### Computed electron affinity and minimum direct gap for a set of single layers

We calculated the electron affinity and minimum direct gap of 8 single layers with RPBE, using SIESTA 5.4.2, and the results are collected in the following table. These calculations were performed on structures relaxed earlier with PBEsol.

| crystal | electron affinity (eV) | minimum direct gap (eV) |
|---|---|---|
| In2Sb4Te9 | 4.5 | 0.2 |
| Ga2Sb4Te9 | 4.2 | 0.3 |
| Zn2In2O5 | 6.3 | 1.8 |
| Sc2Sb4Te9 | 3.9 | 0.9 |
| In2Cd2O5 | 6.5 | 1.2 |
| Y2Sb4Te9 | 3.9 | 1.1 |
| Bi2Sb4Te9 | 4.0 | 1.0 |
| In2Hg2O5 | 7.0 | 0.3 |

Averaged over the 5 crystals that contain tellurium, the electron affinity is 4.1 eV, and over the others 6.6 eV. Within this set, the electron affinity does not vary in any consistent way with the minimum direct gap.